**Band gap and mean nearest-neighbour distance of crystals of space group C2**

For 10 crystals of space group C2, the table gives the band gap and mean nearest-neighbour distance. These are calculated values, obtained with PBE in Quantum ESPRESSO.

| crystal | band gap (eV) | mean nearest-neighbour distance (Å) |
|---|---|---|
| GePb2O6 | 0.30 | 1.96 |
| Li4IrRuO6 | 0.00 | 2.05 |
| Na4SiCO6 | 2.85 | 1.74 |
| Au2AsPO8 | 1.71 | 1.71 |
| Li2AlInW4O16 | 2.96 | 1.88 |
| TiNbSi2Ge2 | 0.00 | 2.60 |
| TaNbP2 | 0.00 | 2.54 |
| Al8Cu2PtRu | 0.00 | 2.56 |
| Au4BrN3Cl2 | 0.17 | 2.16 |
| Al7Sb4P3 | 1.20 | 2.48 |

The mean nearest-neighbour distance is largest for TiNbSi2Ge2, at 2.60 Å, and smallest for Au2AsPO8, at 1.71 Å. Crystals with a larger mean nearest-neighbour distance mostly have a smaller band gap. One exception: Li2AlInW4O16 has a larger mean nearest-neighbour distance than Au2AsPO8 (1.88 Å against 1.71 Å), while its band gap is larger (2.96 eV against 1.71 eV).